The mean nearest-neighbour distance, surface energy, work function and density of states near the Fermi level of films with (001) faces

Here we report calculated mean nearest-neighbour distance, surface energy, work function and density of states near the Fermi level for 10 films with (001) faces. All values come from r2SCAN+rVV10 calculations run in the unnamed code.

| crystal | crystal structure | film | mean nearest-neighbour distance (Å) | surface energy (J/m²) | work function (eV) | DOS within 0.2 eV of the Fermi level (states/eV per atom) |
|---|---|---|---|---|---|---|
| ZrAg(001) | P4/nmm | 6.5 Å | 2.872 | 2.804 | 4.04 | 1.97 |
| Hf2Cd(001) | I4/mmm | 20.6 Å | 3.049 | 2.928 | 4.35 | 0.94 |
| ThSb(001) | rock salt | 12.6 Å | 3.147 | 0.824 | 3.54 | 0.73 |
| ZrRuP(001) | Pnma | 14.6 Å | 2.486 | 2.736 | 3.48 | 0.69 |
| NiSn(001) | Pnma | 8.7 Å | 2.517 | 1.423 | 4.39 | 0.63 |
| Ga4Ni3(001) | C2/m | 13.7 Å | 2.373 | 1.502 | 4.51 | 0.47 |
| NiSi(001) | Pnma | 11.0 Å | 2.258 | 2.319 | 4.54 | 0.35 |
| NiPdSiGe(001) | P2_1/m | 18.0 Å | 2.344 | 1.619 | 4.69 | 0.34 |
| Cu(001) | fcc | 14.3 Å | 2.501 | 2.057 | 4.64 | 0.30 |
| Sr2FeO3(001) | Immm | 12.4 Å | 2.158 | 0.873 | 1.36 | 0.20 |

ThSb(001) has the largest mean nearest-neighbour distance in the table, at 3.147 Å, and Sr2FeO3(001) has the smallest mean nearest-neighbour distance, at 2.158 Å. Crystals with a higher density of states near the Fermi level tend to have a larger mean nearest-neighbour distance as well, though not necessarily without exceptions. The trend does not hold for ZrAg(001) and ThSb(001). Although the density of states near the Fermi level of ZrAg(001) is higher (1.97 states/eV per atom versus 0.73 states/eV per atom), its mean nearest-neighbour distance (2.872 Å) is smaller than that of ThSb(001) (3.147 Å). Another case runs against the tendency as well. Although the density of states near the Fermi level of Ga4Ni3(001) (0.47 states/eV per atom) is higher than that of Cu(001) (0.30 states/eV per atom), the mean nearest-neighbour distance of Ga4Ni3(001) is smaller than that of Cu(001), with 2.373 Å against 2.501 Å.